# Tabulated mean nearest-neighbour distance and formation energy for crystals of three elements

Here we turn to 16 crystals of three elements. Their mean nearest-neighbour distance and formation energy, as listed in the table, come from calculations with PBE performed in GPAW. Strictly speaking, the mean atomic mass is not an outcome of the calculations but a consequence of the composition given by the formula.

| crystal | mean nearest-neighbour distance (Å) | formation energy (eV/atom) | mean atomic mass (u) |
|---|---|---|---|
| Cu2GeSe3 (Imm2) | 2.42 | -0.251 | 72.77 |
| ZrTi3N4 (Pm-3m) | 2.18 | -1.657 | 36.36 |
| MgZn4O8 (F-43m) | 2.01 | -0.743 | 31.83 |
| TaNb3N4 (P-6m2) | 2.21 | -1.126 | 64.46 |
| TaNbN2 (Cm) | 2.23 | -1.153 | 75.47 |
| Y4Sb2Se3 (P-43m) | 2.89 | -1.011 | 92.90 |
| Pt3P2Se2 (I2_13) | 2.29 | -0.222 | 115.02 |
| AlIn6Sb7 (R3) | 2.80 | -0.139 | 112.02 |
| Nb3Co12W (P4/mmm) | 2.54 | -0.154 | 73.11 |
| Hf3NbO8 (Cmmm) | 2.19 | -3.099 | 63.03 |
| TiMn4Al8 (I4/mmm) | 2.54 | -0.287 | 37.19 |
| YAuGe (P6_3mc) | 2.77 | -0.865 | 119.50 |
| HfPdSi (Pnma) | 2.58 | -0.945 | 104.33 |
| Hf3P2Se3 (P-62m) | 2.64 | -0.895 | 104.29 |
| Zr2CoAg (Amm2) | 2.66 | -0.101 | 87.31 |
| AlCuRu (half-Heusler) | 2.51 | 0.271 | 63.87 |

Crystals with a higher mean atomic mass tend to have a larger mean nearest-neighbour distance as well. The tendency is not without exceptions. Thus Pt3P2Se2 has a higher mean atomic mass than Zr2CoAg (115.02 u against 87.31 u), yet its mean nearest-neighbour distance is smaller: 2.29 Å compared with 2.66 Å. Of the crystals listed, Y4Sb2Se3 has the largest mean nearest-neighbour distance, at 2.89 Å, and MgZn4O8 the smallest, at 2.01 Å.